All values in the table come from r2SCAN+rVV10 calculations in VASP 6.6.1, and they cover the density, minimum direct gap and mean nearest-neighbour distance of 7 crystals of space group Imm2.

| crystal | density (g/cm³) | minimum direct gap (eV) | mean nearest-neighbour distance (Å) |
|---|---|---|---|
| BaSrZr2O6 | 5.8 | 4.1 | 2.1981 |
| YScGaN3 | 5.7 | 2.0 | 2.1987 |
| WMo3S8 | 5.6 | 1.7 | 2.4039 |
| WMo3Se8 | 7.4 | 1.4 | 2.5307 |
| Al2GaSb3 | 4.7 | 1.4 | 2.6577 |
| WMo3Te8 | 8.0 | 1.0 | 2.7242 |
| W3MoTe8 | 8.9 | 1.0 | 2.7254 |

- With one element moving down its group, as in WMo3S8 1.7 eV, WMo3Se8 1.4 eV, WMo3Te8 1.0 eV, the minimum direct gap falls throughout.
- Where the minimum direct gap is larger, the mean nearest-neighbour distance tends to be smaller.
- A mean minimum direct gap of 1.3 eV holds for the 4 crystals that contain molybdenum, compared with 2.5 eV for the others.